**Films that contain caesium: work function and surface energy**

Using Quantum ESPRESSO with PBEsol, the work function and surface energy were calculated for 10 films that contain caesium, and the results are collected in the table below.

| crystal | crystal structure | film | work function (eV) | surface energy (J/m²) |
|---|---|---|---|---|
| Cs2TiPCl(11-20) | P-6m2 | 8.5 Å | 2.0 | -0.05 |
| Cs2Rb(010) | Fmmm | 7.5 Å | 2.1 | 0.08 |
| CsLaCdN2(100) | Cmc2_1 | 5.6 Å | 2.2 | 0.78 |
| CsK3(110) | P4/mmm | 7.6 Å | 2.2 | 0.10 |
| CsRb3(110) | Fm-3m | 4.0 Å | 2.2 | 0.09 |
| CsK(110) | P4/mmm | 12.2 Å | 2.2 | 0.09 |
| CsCrCl3(010) | C2/m | 14.2 Å | 3.6 | 0.16 |
| Cs2NbCuSe4(100) | Fddd | 7.1 Å | 3.7 | 0.85 |
| CsRbPt3S4(110) | Fmm2 | 11.0 Å | 4.1 | 0.89 |
| Cs2WCl6(110) | Fm-3m | 10.7 Å | 4.2 | 0.11 |

There is a general tendency for the work function and the surface energy to rise together, so a larger work function usually comes with a higher surface energy. Cs2WCl6(110) departs from this tendency: its work function is larger than that of CsLaCdN2(100) (4.2 eV against 2.2 eV), yet its surface energy is lower (0.11 J/m² against 0.78 J/m²). Cs2WCl6(110) has the largest work function in the table (4.2 eV), while the smallest work function belongs to Cs2TiPCl(11-20) (2.0 eV).